Listed below are 8 iodine-doped crystals together with their distance to the site's neighbours and change in volume per atom, as calculated with r2SCAN using the unnamed plane-wave code.

| crystal | crystal structure | defect | mean distance to neighbours (Å) | change in volume (%) |
|---|---|---|---|---|
| V5S4 | I4/m | I-doped, cell of 27 atoms | 2.67 | 2.953 |
| Cu2ZnSnS4 | I-4 | I-doped, cell of 32 atoms | 2.83 | 3.173 |
| Zn5CdTe6 | Cm | I-doped, cell of 24 atoms | 2.89 | 2.408 |
| Li2Se | antifluorite | I-doped, cell of 48 atoms | 2.90 | 2.000 |
| Cd3Hg2Se2S3 | R3m | I-doped, cell of 40 atoms | 2.99 | 2.796 |
| RbLuSO | R3m | I-doped, cell of 28 atoms | 3.01 | 2.590 |
| InS | Pnnm | I-doped, cell of 32 atoms | 3.05 | 0.986 |
| SnTe | rock salt | I-doped, cell of 32 atoms | 3.32 | 1.173 |

Among these crystals, I-doped SnTe has the largest distance to the site's neighbours, at 3.32 Å, and I-doped V5S4 the smallest, at 2.67 Å. The change in volume per atom and the distance to the site's neighbours tend to move in opposite directions: where the change in volume per atom is larger, the distance to the site's neighbours is mostly smaller. One counterexample is I-doped Cd3Hg2Se2S3, whose change in volume per atom of 2.796 % is larger than that of I-doped Zn5CdTe6 (2.408 %). Its distance to the site's neighbours of 2.99 Å is nevertheless larger than the 2.89 Å found for I-doped Zn5CdTe6.